Crystals of three elements compared by transverse speed of sound, bulk modulus, elastic constant C11 and elastic constant C44

Calculations with rev-vdW-DF2 in CP2K 2026.2 supplied the transverse speed of sound, bulk modulus, elastic constant C11 and elastic constant C44 shown for the 11 crystals of three elements in this table.

```
crystal                    transverse speed of sound (km/s)  bulk modulus (GPa)  C11 (GPa)  C44 (GPa)
Sc3InC (Pm-3m)                                        4.254              101.71     221.15       81.6
Ta3InC (Pm-3m)                                        0.435              202.75     203.79        5.4
Ti3InC (Pm-3m)                                        3.902              151.80     297.72       79.1
BaGeO3 (cubic perovskite)                             4.008              135.90     233.27      139.9
Sc3GaC (Pm-3m)                                        4.630              104.22     238.02       79.4
Sc3GaSi (Pm-3m)                                       3.475               59.63     171.36       21.6
SrZrO3 (cubic perovskite)                             4.273              159.02     330.59       77.3
SrGeO3 (cubic perovskite)                             4.450              150.80     272.46      141.0
YAuSn (half-Heusler)                                  2.184               83.38     133.54       45.5
LiIn2Rh (Heusler)                                     2.059               91.22     110.85       60.0
CaGeO3 (cubic perovskite)                             4.910              163.72     298.02      131.6
```

On the whole, the transverse speed of sound follows the elastic constant C44. Where the elastic constant C44 is higher, the transverse speed of sound is usually higher too. Compare BaGeO3 with Sc3GaC. The former has the higher elastic constant C44, 139.9 GPa against 79.4 GPa, but its transverse speed of sound is lower, 4.008 km/s against 4.630 km/s. Another departure from the trend appears with SrGeO3 and CaGeO3. Although the elastic constant C44 of SrGeO3 is higher (141.0 GPa compared with 131.6 GPa for CaGeO3), its transverse speed of sound (4.450 km/s) is lower than that of CaGeO3 (4.910 km/s).